Table of formation energy, transverse speed of sound and shear modulus for crystals of space group C2

The data set covers 10 crystals of space group C2. For each of them the formation energy, transverse speed of sound and shear modulus were calculated in SevenNet with SevenNet-l3i5, and the results are listed in the table.

| crystal | formation energy (eV/atom) | transverse speed of sound (km/s) | shear modulus (GPa) |
|---|---|---|---|
| SiGe2Sn3N8 | 0.0122 | 3.203 | 59 |
| Si2TeS3 | -0.4679 | 2.228 | 15 |
| LuScSi2O7 | -3.2199 | 3.754 | 68 |
| B3SbO6 | -2.1499 | 2.926 | 30 |
| PtSn3Se2S6 | -0.3509 | 1.852 | 18 |
| Al3SbAs2O12 | -1.9450 | 2.482 | 21 |
| Ta3Si5Ge | -0.4258 | 2.958 | 81 |
| Sc4Se2SO3 | -2.3984 | 2.600 | 28 |
| Au2AsPO8 | -0.9986 | 1.580 | 14 |
| SnSiO4 | -2.0251 | 2.219 | 16 |

Among the crystals listed, the highest shear modulus belongs to Ta3Si5Ge (81 GPa) and the lowest shear modulus to Au2AsPO8 (14 GPa). As a rule, though not without exceptions, the crystals whose transverse speed of sound is higher are also those whose shear modulus is higher. Set against PtSn3Se2S6, Si2TeS3 breaks the pattern: with 2.228 km/s its transverse speed of sound is higher than the 1.852 km/s of PtSn3Se2S6, but with 15 GPa its shear modulus is lower than the 18 GPa of PtSn3Se2S6. For the 5 crystals that contain silicon, the mean shear modulus comes to 48 GPa, against 22 GPa for the other entries. The transverse speed of sound hardly separates B3SbO6 (2.926 km/s) from Ta3Si5Ge (2.958 km/s), while the shear modulus does: 30 GPa against 81 GPa.